Shear modulus, Debye temperature and density for crystals of space group P-6m2

The table lists the shear modulus, Debye temperature and density of 14 crystals of space group P-6m2. All values were calculated with PET-OMAD-S in UPET 0.3.1. Whether each crystal can be made is not known from these calculations. Some are paper structures only.

<table>
<tr><th>crystal</th><th>shear modulus (GPa)</th><th>elastic Debye temperature (K)</th><th>density (g/cm³)</th></tr>
<tr><td>In2Ag3Au3</td><td>24.3</td><td>174.2</td><td>13.35</td></tr>
<tr><td>Li7Zn</td><td>10.0</td><td>346.3</td><td>1.34</td></tr>
<tr><td>VWC2</td><td>115.0</td><td>516.0</td><td>9.57</td></tr>
<tr><td>HfNbN2</td><td>137.9</td><td>520.1</td><td>11.42</td></tr>
<tr><td>Li6ZnCu</td><td>10.9</td><td>292.1</td><td>2.27</td></tr>
<tr><td>BaNaAs</td><td>12.7</td><td>183.4</td><td>4.32</td></tr>
<tr><td>VWN2</td><td>193.0</td><td>638.2</td><td>11.76</td></tr>
<tr><td>ZnHgPd6</td><td>38.8</td><td>240.5</td><td>12.52</td></tr>
<tr><td>Nb4SeS3</td><td>72.8</td><td>422.0</td><td>7.22</td></tr>
<tr><td>Al3Rh</td><td>40.8</td><td>383.6</td><td>5.02</td></tr>
<tr><td>Mg2AlGaAu4</td><td>39.5</td><td>243.4</td><td>10.94</td></tr>
<tr><td>BaAlGa</td><td>22.2</td><td>239.2</td><td>4.49</td></tr>
<tr><td>TaNb2CN2</td><td>173.2</td><td>610.2</td><td>10.36</td></tr>
<tr><td>BaScGeH</td><td>28.3</td><td>285.6</td><td>4.81</td></tr>
</table>

Of all entries, VWN2 shows the highest shear modulus, 193.0 GPa. At the other end is Li7Zn, with 10.0 GPa. In most cases, where the Debye temperature is higher, the shear modulus is higher. Li7Zn goes against this. Its Debye temperature is higher than that of In2Ag3Au3 (346.3 K against 174.2 K). Yet its shear modulus is lower (10.0 GPa against 24.3 GPa).